### Crystals that contain oxygen: formation energy and band gap

For 9 crystals that contain oxygen I have computed the formation energy and band gap with optB88-vdW, using SIESTA. The results are collected in the table below. Whether all of these crystals can be synthesised is not something these calculations reveal, and some of them exist only on paper.

| crystal | formation energy (eV/atom) | band gap (eV) |
|---|---|---|
| Cu2O (Pn-3m) | -0.49 | 0.51 |
| LaTaN2O (Fmmm) | -2.38 | 0.65 |
| Sr2NbGaO6 (Fm-3m) | -3.05 | 3.24 |
| BaO (NiAs type) | -2.99 | 2.42 |
| RuO2 (rutile) | -1.37 | 0.00 |
| LaAlO3 (I4/mcm) | -3.67 | 3.55 |
| TaAlN2O (Fmmm) | -1.30 | 0.00 |
| TaVCdO6 (Cm) | -2.70 | 2.04 |
| FeCoO4 (P2/m) | -1.31 | 0.00 |

A larger band gap goes, in most cases, with a lower formation energy. Consider Cu2O and RuO2. The band gap is 0.51 eV for Cu2O and 0.00 eV for RuO2, so Cu2O has the larger band gap. Its formation energy, however, is higher: -0.49 eV/atom, as against -1.37 eV/atom.